This table gives calculated values of estimated Vickers hardness and transverse speed of sound for 11 crystals that contain germanium. The calculations were done with SevenNet-0 in SevenNet. Only the mean atomic mass column was not calculated in this way: it is taken from the formula.

```json
[
  {"crystal": "Ge11Sn", "structure": "Cm", "mean atomic mass (u)": 76.47, "estimated Vickers hardness (GPa)": 1.5, "transverse speed of sound (km/s)": 1.4},
  {"crystal": "SiGe8Sn", "structure": "Cm", "mean atomic mass (u)": 72.78, "estimated Vickers hardness (GPa)": 2.0, "transverse speed of sound (km/s)": 1.6},
  {"crystal": "Si3Ge8Sn6C3", "structure": "Pm", "mean atomic mass (u)": 70.68, "estimated Vickers hardness (GPa)": 2.8, "transverse speed of sound (km/s)": 1.9},
  {"crystal": "Si4GeSn2", "structure": "R3m", "mean atomic mass (u)": 60.34, "estimated Vickers hardness (GPa)": 2.5, "transverse speed of sound (km/s)": 2.0},
  {"crystal": "Si2Ge3Sn", "structure": "Imm2", "mean atomic mass (u)": 65.46, "estimated Vickers hardness (GPa)": 2.8, "transverse speed of sound (km/s)": 2.0},
  {"crystal": "Si5Ge3Sn2", "structure": "Cm", "mean atomic mass (u)": 59.57, "estimated Vickers hardness (GPa)": 3.2, "transverse speed of sound (km/s)": 2.3},
  {"crystal": "GeSn2N4", "structure": "Pm", "mean atomic mass (u)": 52.30, "estimated Vickers hardness (GPa)": 5.6, "transverse speed of sound (km/s)": 2.6},
  {"crystal": "Si2GeSn3N8", "structure": "Pm", "mean atomic mass (u)": 42.64, "estimated Vickers hardness (GPa)": 6.7, "transverse speed of sound (km/s)": 3.0},
  {"crystal": "Si5Ge3", "structure": "P-43m", "mean atomic mass (u)": 44.79, "estimated Vickers hardness (GPa)": 5.4, "transverse speed of sound (km/s)": 3.2},
  {"crystal": "Si2Ge3SnN8", "structure": "Pm", "mean atomic mass (u)": 36.06, "estimated Vickers hardness (GPa)": 10.0, "transverse speed of sound (km/s)": 3.7},
  {"crystal": "Si3Ge3N8", "structure": "R3", "mean atomic mass (u)": 29.59, "estimated Vickers hardness (GPa)": 17.2, "transverse speed of sound (km/s)": 5.0}
]
```

Of the crystals in the table, Si3Ge3N8 has the highest transverse speed of sound, at 5.0 km/s, and Ge11Sn has the lowest, at 1.4 km/s. In most cases, a crystal whose transverse speed of sound is higher has a lower mean atomic mass. Not every pair follows this. The mean atomic mass of Si5Ge3 (44.79 u) is higher than that of Si2GeSn3N8 (42.64 u), even though Si5Ge3 has a higher transverse speed of sound, 3.2 km/s against 3.0 km/s. The mean transverse speed of sound is 3.6 km/s for the 4 crystals that contain nitrogen, and 2.1 km/s for those that do not.